# Transverse speed of sound, refractive index, bulk modulus and shear modulus of crystals of space group Cmcm

Below are the transverse speed of sound, refractive index, bulk modulus and shear modulus of 16 crystals of space group Cmcm. All values come from PBEsol calculations run in VASP 6.6.1.

```
crystal  transverse speed of sound (km/s)  long-wavelength refractive index  bulk modulus (GPa)  shear modulus (GPa)
CsAg2I3                             1.012                             2.078                11.4                    5
CsKCl2                              1.357                             1.592                15.5                    5
CsNaCl2                             1.764                             1.627                18.8                   10
TlCl                                1.000                             2.311                21.1                    7
CsLiO                               1.171                             1.754                21.9                    5
Li2SeO4                             2.729                             1.718                54.4                   26
MgTeO4                              2.689                             1.900                56.0                   33
CdSO4                               2.518                             1.785                60.2                   28
Na2SnO3                             2.606                             1.804                60.4                   27
Li4SnO4                             3.372                             1.833                78.0                   42
VInO4                               2.985                             2.034                81.9                   42
BaSr2O3                             2.675                             2.068                84.8                   40
MgZnHF3                             3.194                             1.615                87.6                   39
Li4SiO4                             4.766                             1.667                95.0                   56
VGaO4                               3.613                             2.108               103.0                   58
VAlO4                               4.393                             2.035               113.8                   70
```

The highest bulk modulus in the table belongs to VAlO4, at 113.8 GPa, and the lowest to CsAg2I3, at 11.4 GPa. Across the table, the shear modulus tends to be higher in crystals whose bulk modulus is higher. Compare MgZnHF3 and Li4SnO4: the bulk modulus is 87.6 GPa for MgZnHF3 and 78.0 GPa for Li4SnO4, while the shear modulus is 39 GPa and 42 GPa. So the crystal with the higher bulk modulus here has the lower shear modulus.